This table collects calculated effective electron mass, static permittivity, refractive index and formation energy for 6 crystals that contain selenium. The method throughout is r2SCAN, and the program is the unnamed code.

| crystal | electron mass (mₑ) | static relative permittivity | long-wavelength refractive index | formation energy (eV/atom) |
|---|---|---|---|---|
| Na2LiTaSe3S (Cm) | 1.69 | 3 | 1.613 | -1.198 |
| NaLi2TaSe3S (Cm) | 1.51 | 4 | 1.689 | -1.215 |
| Li2Ga2Se3S (C2) | 0.30 | 8 | 2.270 | -1.095 |
| BeCd4Se5 (I-4) | 0.13 | 10 | 2.527 | -0.780 |
| Th4SeS3O4 (I4mm) | 0.50 | 25 | 2.626 | -3.332 |
| GaAg2BSe3S (P1) | 0.16 | 10 | 2.763 | -0.376 |

The highest formation energy in the table belongs to GaAg2BSe3S (-0.376 eV/atom). The lowest formation energy belongs to Th4SeS3O4 (-3.332 eV/atom). The formation energy and the effective electron mass tend to run in opposite directions here. Where the formation energy is higher, the effective electron mass is mostly smaller. One exception is Na2LiTaSe3S. Its formation energy is higher than that of Th4SeS3O4 (-1.198 eV/atom against -3.332 eV/atom), yet its effective electron mass is larger (1.69 mₑ against 0.50 mₑ).